The table below lists the density, elastic constant C13, elastic constant C44 and elastic constant C33 of 9 crystals of four elements, all calculated with PET-OMat-S in UPET 0.3.1.

| crystal | structure | density (g/cm³) | C13 (GPa) | C44 (GPa) | C33 (GPa) |
|---|---|---|---|---|---|
| MnGaPtOs | R3m | 14.75 | 129 | 61.4 | 352.5 |
| NiPd2IrGe2 | P-6m2 | 11.63 | 128 | 33.2 | 187.5 |
| TaVCN | P4/mmm | 10.53 | 121 | 133.8 | 673.1 |
| Hf2VAlO8 | I-4 | 7.45 | 125 | 33.8 | 303.1 |
| Ba2VSbO6 | P4/mmm | 6.42 | 73 | 89.7 | 217.2 |
| InSbAsN | P3m1 | 5.78 | 36 | 19.4 | 104.5 |
| MnGa2GeO6 | P-6m2 | 5.25 | 56 | 46.0 | 120.2 |
| AlIn7Sb5P3 | P3m1 | 5.00 | 25 | 16.8 | 87.2 |
| Si2Ge3Sn2C | R3m | 4.81 | 40 | 32.1 | 138.9 |

Crystals with a higher density tend, on the whole, to have a higher elastic constant C13 as well. Compare TaVCN with Hf2VAlO8: TaVCN has the higher density, 10.53 g/cm³ as against 7.45 g/cm³, and yet its elastic constant C13 (121 GPa) is lower than that of Hf2VAlO8 (125 GPa). The density is highest for MnGaPtOs (14.75 g/cm³) and lowest for Si2Ge3Sn2C (4.81 g/cm³).